## Band gap and volume per atom for a set of crystals of space group Cm

For 10 crystals of space group Cm, the band gap and volume per atom were calculated with r2SCAN in the unnamed plane-wave code and collected in the table below.

```
crystal	band gap (eV)	volume per atom (Å³)
Cu2AgC3S3N3	2.4	18.6
Al2GaAsP2	1.8	21.2
Cd6Te3Se2S	1.0	31.3
MgCd4O5	0.5	15.3
Ga6P5N	0.4	18.6
GaIn3N4	0.3	14.5
TaV2MoO8	0.2	12.7
TaW3Si4Ge4	0.0	14.5
HfTi2VSi8	0.0	14.4
Ta3Nb4VC5N3	0.0	11.0
```

In most pairs of crystals, the one with the larger band gap also had the larger volume per atom. Cu2AgC3S3N3 and Cd6Te3Se2S did not fit this. The band gap of Cu2AgC3S3N3 was larger (2.4 eV against 1.0 eV), but its volume per atom, 18.6 Å³, was smaller than the 31.3 Å³ of Cd6Te3Se2S. TaV2MoO8 compared with TaW3Si4Ge4 is an exception too. Although the band gap of TaV2MoO8 is larger (0.2 eV against 0.0 eV), its volume per atom is smaller: 12.7 Å³ against 14.5 Å³. The 3 crystals that contain vanadium averaged 12.7 Å³ in volume per atom, while all other crystals averaged 19.1 Å³. The largest volume per atom in the table belonged to Cd6Te3Se2S (31.3 Å³), the smallest to Ta3Nb4VC5N3 (11.0 Å³).